### The density of states near the Fermi level and Fermi velocity of crystals of space group R-3m

We calculated the density of states near the Fermi level and Fermi velocity of 14 crystals of space group R-3m with AM05 in SIESTA. The table reports the results. Before these calculations, the structures were relaxed with PBEsol. The mean atomic mass in the table comes from the chemical formula, not from the calculations.

```
crystal,DOS within 0.2 eV of the Fermi level (states/eV per atom),mean atomic mass (u),mean Fermi velocity (×10⁵ m/s)
FePt,0.77,125.5,4.405
Cu2PI,0.53,71.2,6.566
Al3Pt,0.32,69.0,6.253
Fe2PI,0.98,67.4,1.989
Mn2PI,0.76,66.9,2.349
CoCu,1.02,61.2,3.307
NiCu,0.93,61.1,3.253
CoNi,1.08,58.8,3.441
AlCu,0.32,45.3,9.372
ScNbC2,0.16,40.5,5.350
Al3Cu,0.41,36.1,9.208
Al3Co,0.53,35.0,4.809
Al3Ni,0.31,34.9,6.950
TiCrC2,0.47,31.0,2.940
```

The Fermi velocity and the density of states near the Fermi level broadly run in opposite directions. Compare FePt with TiCrC2. The Fermi velocity is 4.405 ×10⁵ m/s for FePt and 2.940 ×10⁵ m/s for TiCrC2. The density of states near the Fermi level, however, is 0.77 states/eV per atom for FePt and 0.47 states/eV per atom for TiCrC2, so it is higher for FePt. The density of states near the Fermi level is highest for CoNi (1.08 states/eV per atom). It is lowest for ScNbC2 (0.16 states/eV per atom).